### Table of mean nearest-neighbour distance and Debye temperature for crystals that contain platinum

Calculated mean nearest-neighbour distance and Debye temperature are given here for 13 crystals that contain platinum. The method is MACE-MPA-0, and the program is MACE.

| crystal | mean nearest-neighbour distance (Å) | elastic Debye temperature (K) |
|---|---|---|
| Co3PtSi2Ge2 (Amm2) | 2.40 | 337.2 |
| MnCo5NiPt (Immm) | 2.55 | 449.1 |
| TiNiPt2Si4 (Pm) | 2.43 | 350.3 |
| ZrPtGe2 (Pmma) | 2.68 | 278.0 |
| TiCo2PtSi4 (Pm) | 2.35 | 374.6 |
| Pt2PbO3 (Cmmm) | 2.13 | 196.9 |
| ZrPt7Si8 (Pm) | 2.45 | 286.9 |
| NiPd3Pt2Si2Ge (Pm) | 2.42 | 275.6 |
| Cu2AgPt (P2) | 2.69 | 261.3 |
| Ni2PdPtGe4 (Pm) | 2.42 | 292.8 |
| HfPtSe2S2 (Imm2) | 2.49 | 171.4 |
| VPt2Si3 (Pmc2_1) | 2.45 | 376.7 |
| TaPt7Si8 (Pm) | 2.45 | 316.4 |

Of the crystals in the table, Cu2AgPt has the largest mean nearest-neighbour distance, at 2.69 Å. The smallest mean nearest-neighbour distance belongs to Pt2PbO3, at 2.13 Å. No clear link between the Debye temperature and the mean nearest-neighbour distance appears in these data.